Point defects in crystals that contain carbon, calculated density of states near the Fermi level, distance to the site's neighbours and change in volume per atom

Listed here are 18 point defects in crystals that contain carbon with their density of states near the Fermi level, distance to the site's neighbours and change in volume per atom. I obtained every value from PBE calculations run in VASP.

| crystal | crystal structure | defect | DOS within 0.4 eV of the Fermi level (states/eV per atom) | mean distance to neighbours (Å) | change in volume (%) |
|---|---|---|---|---|---|
| Si7C | P-43m | F-doped, cell of 32 atoms | 0.18 | 2.807 | 5.1 |
| HfTi2CN2 | P3m1 | 25% P | 0.33 | 2.583 | 8.8 |
| HfTi4CN4 | R3m | 8.33% Se | 0.40 | 2.478 | 5.4 |
| HfNbC2 | P-6m2 | P-doped, cell of 36 atoms | 0.36 | 2.461 | 2.5 |
| TaSiC2 | P3m1 | As-doped, cell of 36 atoms | 0.37 | 2.426 | 2.8 |
| MoSi4C5 | P3m1 | As-doped, cell of 40 atoms | 0.19 | 2.406 | 3.2 |
| Hf6TaC7 | C2/m | 7.14% B | 0.18 | 2.350 | 0.7 |
| HfTaNbC3 | P3m1 | Lu-doped, cell of 24 atoms | 0.28 | 2.350 | 1.0 |
| Hf4C3N | R-3m | 25% Zr, −0.5% biaxial strain in the (0001) plane | 0.16 | 2.344 | 0.6 |
| TaNbC2 | P-6m2 | 25% Hf | 0.72 | 2.337 | 1.5 |
| ScHfCN | R3m | 25% O | 0.12 | 2.333 | −0.1 |
| Ta4WC5 | R-3m | B-doped, cell of 40 atoms | 0.35 | 2.250 | 0.4 |
| Ta3CN2 | P-6m2 | Nb-doped, cell of 24 atoms | 0.40 | 2.240 | 0.0 |
| ScVC2 | R-3m | 25% Ti | 0.30 | 2.208 | −2.5 |
| Ti3Cr3Al2C4 | P3m1 | 11.1% Nb | 0.63 | 2.205 | 0.6 |
| Ti2CN | R-3m | Hf-doped, cell of 28 atoms | 0.32 | 2.205 | 1.9 |
| Al3InC3 | P-6m2 | Tl-doped, cell of 28 atoms | 0.26 | 2.169 | 0.4 |
| Ta2Nb4C3 | P-3m1 | 12.5% Mn | 0.46 | 2.089 | −1.0 |

HfTi2CN2 with 25% P has the largest change in volume per atom in the table, at 8.8 %, and ScVC2 with 25% Ti the smallest, at −2.5 %. Where the distance to the site's neighbours is larger, the change in volume per atom tends to be larger too. The tendency does not hold for Hf4C3N with 25% Zr and Hf-doped Ti2CN. Although Hf4C3N with 25% Zr has the larger distance to the site's neighbours, 2.344 Å compared with 2.205 Å, its change in volume per atom of 0.6 % is smaller than the 1.9 % of Hf-doped Ti2CN. The 4 crystals that contain titanium have a mean change in volume per atom of 4.2 %, against 1.0 % for the others.